Results for nitrogen vacancies in crystals that contain nitrogen: defect formation energy, maximum shift of a host atom, outward shift of the neighbours and density of states near the Fermi level

This table collects the defect formation energy, maximum shift of a host atom, outward shift of the neighbours and density of states near the Fermi level of 6 nitrogen vacancies in crystals that contain nitrogen. Each value was calculated in the unnamed code with PBEsol.

| crystal | crystal structure | defect | defect formation energy (eV) | max. shift of a host atom (Å) | mean outward shift of neighbours (Å) | DOS within 0.4 eV of the Fermi level (states/eV per atom) |
|---|---|---|---|---|---|---|
| WMoN2 | Pmm2 | N vacancy (next to 4 Mo and 2 W), cell of 31 atoms | 0.38 | 0.04 | 0.0 | 0.47 |
| MoN | P6_3/mmc | N vacancy, −0.8% biaxial strain in the (0001) plane, cell of 31 atoms | 0.49 | 0.05 | 0.0 | 0.41 |
| ZrTa2Nb3N6 | Cm | N vacancy (next to 5 Nb and 1 Zr), cell of 35 atoms | 2.91 | 0.05 | 0.0 | 0.31 |
| Hf2Ti2NbN5 | R3m | N vacancy (site 1 of 5), cell of 39 atoms | 3.04 | 0.10 | 0.1 | 0.37 |
| Zr2CN | R-3m | N vacancy, cell of 27 atoms | 3.09 | 0.07 | 0.1 | 0.24 |
| Zr2HfN3 | Cm | N vacancy (site 6 of 6), cell of 35 atoms | 3.56 | 0.09 | 0.0 | 0.28 |

In general, a higher density of states near the Fermi level goes with a lower defect formation energy, although the trend is not strict. The comparison of the N vacancy in Hf2Ti2NbN5 with the N vacancy in ZrTa2Nb3N6 departs from the trend: the density of states near the Fermi level is 0.37 states/eV per atom for the N vacancy in Hf2Ti2NbN5 and 0.31 states/eV per atom for the N vacancy in ZrTa2Nb3N6, but the defect formation energy is 3.04 eV and 2.91 eV, so the N vacancy in Hf2Ti2NbN5 has the higher value.

Among these crystals, the N vacancy in Zr2HfN3 has the highest defect formation energy, at 3.56 eV, and the N vacancy in WMoN2 the lowest, at 0.38 eV. Averaged over the 3 crystals that contain zirconium, the defect formation energy is 3.19 eV. For the remaining crystals the mean is 1.30 eV. Only neutral defects are considered, and their energies assume atoms exchanged with the pure elements.